The density and volume per atom listed here for 17 crystals of space group P-4m2 are calculated values (revTPSS, VASP). The mean atomic mass is given by the formula rather than calculated. Whether each of these crystals can actually be made is not settled by such calculations, and some are purely hypothetical.

```
crystal     density (g/cm³)  volume per atom (Å³)  mean atomic mass (u)
ScAlN2                 3.31                  12.5                 24.99
B2AsN                  4.81                   9.5                 27.64
NbAlO4                 5.16                   9.9                 30.65
ScNbO4                 5.24                  10.7                 33.64
InBP2                  4.38                  17.8                 46.89
Si3Sn                  3.60                  23.4                 50.74
LuNbO4                 8.45                  10.9                 55.31
ZrHfO4                 8.28                  11.2                 55.62
HfSnO4                 8.88                  11.3                 60.20
Nb2Co2SiGe             7.63                  14.7                 67.40
Nb2Fe2SbAs             8.47                  16.2                 82.36
In2AsP                 5.12                  27.2                 83.88
Ga2SbAs                5.42                  25.8                 84.03
Zn3Ni3Au2             12.42                  12.8                 95.77
Ti2Pt2SiGe             9.54                  17.0                 97.77
ZnCdTe2                5.73                  31.4                108.25
GeSnPb2                7.11                  35.4                151.44
```

Sorting by mean atomic mass roughly sorts by volume per atom as well, with larger volumes per atom mostly among crystals of higher mean atomic mass. Not every pair fits. Although the mean atomic mass of Zn3Ni3Au2 is higher than that of Si3Sn (95.77 u, 50.74 u), its volume per atom, 12.8 Å³, is smaller than the 23.4 Å³ of Si3Sn.